Crystals of space group I-42m: Young's modulus, band gap and elastic constant C11

The table below gives the Young's modulus, band gap and elastic constant C11 of 16 crystals of space group I-42m. All values were obtained from PBEsol calculations carried out in VASP 6.6.1. The band gaps obtained with PBEsol generally underestimate those found by experiment.

| crystal | Young's modulus (GPa) | band gap (eV) | C11 (GPa) |
|---|---|---|---|
| Al4CN2O | 251.05 | 1.854 | 239.99 |
| ZnGa2SiAs4 | 108.88 | 0.762 | 112.84 |
| GaInCu2S4 | 82.98 | 0.261 | 107.82 |
| Zn2InCuS4 | 80.83 | 0.797 | 101.69 |
| TiCdCu2S4 | 50.00 | 0.679 | 100.60 |
| ZnCu2SiSe4 | 79.17 | 0.382 | 99.13 |
| CdCu2SiSe4 | 67.57 | 0.347 | 93.14 |
| MgZn2CdS4 | 64.76 | 2.003 | 85.11 |
| MgZn3Se4 | 63.02 | 1.517 | 79.91 |
| In4SbAs2P | 66.98 | 0.000 | 77.26 |
| In2CdSnAs4 | 65.54 | 0.000 | 76.96 |
| BeAg2SnSe4 | 49.61 | 0.000 | 69.55 |
| MgAl2Se4 | 46.68 | 2.010 | 59.40 |
| Ca2InAgSe4 | 12.58 | 1.245 | 45.07 |
| Rb2ScInSe4 | 31.48 | 2.098 | 40.66 |
| Rb2GaInSe4 | 32.92 | 1.909 | 39.79 |

Of the crystals considered, Al4CN2O has the highest Young's modulus, at 251.05 GPa, whereas Ca2InAgSe4, at 12.58 GPa, has the lowest. In general, the Young's modulus tends to be higher where the elastic constant C11 is higher. The comparison of TiCdCu2S4 with In4SbAs2P runs counter to this trend. Although TiCdCu2S4 has the higher elastic constant C11 of the two (100.60 GPa against 77.26 GPa), its Young's modulus is lower (50.00 GPa against 66.98 GPa). Averaged over the 8 crystals that contain selenium, the Young's modulus is 47.88 GPa. For the other crystals the mean is 96.38 GPa.